Results for sheets that contain tungsten, in-plane Young's modulus and mean nearest-neighbour distance

Below are the in-plane Young's modulus and mean nearest-neighbour distance for 8 sheets that contain tungsten, calculated with PBEsol as implemented in GPAW.

| crystal | in-plane Young's modulus (N/m) | mean nearest-neighbour distance (Å) |
|---|---|---|
| WTe2 | 97 | 2.71 |
| WTeSe | 111 | 2.59 |
| W2MoSe6 | 122 | 2.52 |
| WSe2 | 126 | 2.52 |
| W2Se3S | 131 | 2.46 |
| WMoS4 | 140 | 2.39 |
| W2SeS3 | 142 | 2.42 |
| W2MoS6 | 143 | 2.40 |

Of all the entries, W2MoS6 shows the highest in-plane Young's modulus (143 N/m) and WTe2 the lowest (97 N/m). The mean nearest-neighbour distance and the in-plane Young's modulus broadly run against each other here: where the first is larger, the second is usually lower. This does not hold for W2SeS3 and WMoS4: the mean nearest-neighbour distance of W2SeS3 is larger (2.42 Å compared with 2.39 Å), but its in-plane Young's modulus is higher, 142 N/m against 140 N/m. Splitting the table, the 4 crystals that contain sulfur come to a mean in-plane Young's modulus of 139 N/m, and the others to 114 N/m.